## Calculated mean nearest-neighbour distance, formation energy and density for crystals that contain tellurium

We calculate the mean nearest-neighbour distance, formation energy and density of 10 crystals that contain tellurium with LDA, running VASP, and collect the results in this table. The mean atomic mass does not come from the calculations. It follows directly from the formula.

| crystal | structure | mean nearest-neighbour distance (Å) | formation energy (eV/atom) | mean atomic mass (u) | density (g/cm³) |
|---|---|---|---|---|---|
| HgPbTeSe | P3m1 | 2.781 | -0.115 | 153.59 | 7.353 |
| ZnHg4Te5 | Imm2 | 2.718 | -0.184 | 150.57 | 7.766 |
| Cd2TeSe | R3m | 2.653 | -0.430 | 107.85 | 5.938 |
| VWTe2S2 | P3m1 | 2.467 | -0.589 | 92.35 | 7.694 |
| CoAs6Te2 | P-62m | 2.614 | 0.195 | 84.85 | 6.948 |
| ZrTeO | P2_13 | 2.366 | -2.224 | 78.27 | 7.311 |
| Sb4TeSO4 | Cmmm | 2.422 | -1.093 | 71.07 | 7.071 |
| Sr2MgTeO6 | P4/mmm | 2.051 | -2.500 | 42.31 | 5.605 |
| SiTeO4 | Cmmm | 1.853 | -1.933 | 36.61 | 5.653 |
| Li5GaTeN2 | P4/mmm | 2.067 | -0.617 | 28.89 | 3.248 |

The data show a tendency for the mean atomic mass to follow the mean nearest-neighbour distance, so crystals with a larger mean nearest-neighbour distance mostly show a higher mean atomic mass. Compare CoAs6Te2 with VWTe2S2: CoAs6Te2 has a larger mean nearest-neighbour distance (2.614 Å against 2.467 Å), and still its mean atomic mass is lower (84.85 u against 92.35 u). The mean nearest-neighbour distance ranges from 1.853 Å for SiTeO4 to 2.781 Å for HgPbTeSe. LDA usually gives volumes slightly smaller than measured ones, and so densities slightly too high.